### Point defects in crystals that contain selenium and their change in volume per atom and distance to the site's neighbours

The following table collects calculated values of the change in volume per atom and distance to the site's neighbours for 9 point defects in crystals that contain selenium. Each value was obtained with MACE-MPA-0+D3(BJ), as implemented in MACE 0.3.16.

| crystal | crystal structure | defect | change in volume (%) | mean distance to neighbours (Å) |
|---|---|---|---|---|
| GaSe | P-6m2 | As-doped, −0.75% biaxial strain in the (0001) plane, cell of 32 atoms | -0.6 | 2.4163 |
| Mo2TeSe3 | P-6m2 | Br-doped, cell of 36 atoms | -0.3 | 2.6324 |
| InSe | R3m | S-doped, cell of 28 atoms | -0.8 | 2.5513 |
| ZrSe2 | CdI2 type | 11.1% Lu, +0.75% biaxial strain in the (0001) plane | -0.2 | 2.7668 |
| WMoSe3S | P3m1 | 25% Nb | 0.2 | 2.5744 |
| HfSeS | P3m1 | 25% Ga, +1% biaxial strain in the (0001) plane | -3.2 | 2.5720 |
| HfSe2 | CdI2 type | 12.5% Br, −0.75% biaxial strain in the (0001) plane | 2.6 | 2.7759 |
| Zn2Cd5HgSe8 | P3m1 | 6.67% Sb | 1.2 | 2.8254 |
| Bi2SeO2 | I4/mmm | As-doped, cell of 25 atoms | 0.0 | 3.5381 |

The change in volume per atom ranges from -3.2 % for HfSeS with 25% Ga to 2.6 % for HfSe2 with 12.5% Br. A larger distance to the site's neighbours usually goes together with a larger change in volume per atom in this table. The tendency does not hold for ZrSe2 with 11.1% Lu and WMoSe3S with 25% Nb. Of the two, ZrSe2 with 11.1% Lu has the larger distance to the site's neighbours, at 2.7668 Å compared with 2.5744 Å. Its change in volume per atom, however, is smaller: -0.2 % compared with 0.2 %. The tendency is broken once more by HfSeS with 25% Ga in comparison with As-doped GaSe. Of the two, HfSeS with 25% Ga shows the larger distance to the site's neighbours, 2.5720 Å as opposed to 2.4163 Å. Its change in volume per atom of -3.2 % is smaller than that of As-doped GaSe, which is -0.6 %. With distances to the site's neighbours of 2.7668 Å and 2.7759 Å, ZrSe2 with 11.1% Lu and HfSe2 with 12.5% Br are close in distance to the site's neighbours. In change in volume per atom they are far apart, at -0.2 % and 2.6 %.